**Computed densities of states near the Fermi level for crystals of three elements**

For 12 crystals of three elements, we calculated the densities of states near the Fermi level with LDA, using FLEUR. The results are collected in the table below. We used structures that had previously been relaxed with r2SCAN+D3(BJ). The mean atomic mass needs no calculation beyond the formula of each crystal.

```
crystal          DOS within 0.2 eV of the Fermi level (states/eV per atom)  mean atomic mass (u)
NbSnTe4 (C2/m)                                                        0.44                   120
NbMoS4 (P-6m2)                                                        0.45                    53
TaInSe4 (P-6m2)                                                       0.79                   102
ZnSiN2 (P-6m2)                                                        0.27                    30
TaPtSe4 (P-3m1)                                                       0.38                   115
GeSnSe4 (P2/m)                                                        0.21                    85
Sn2CS2 (I4/mmm)                                                       0.28                    63
PtSnSe4 (P-3m1)                                                       0.12                   105
ReTeS (R3m)                                                           0.77                   115
Sc2GeTe4 (R-3m)                                                       0.95                    96
HfNbSe4 (P2/m)                                                        0.44                    98
HfNbS4 (P-3m1)                                                        0.40                    67
```

Knowing the mean atomic mass of a crystal in this set says little about its density of states near the Fermi level.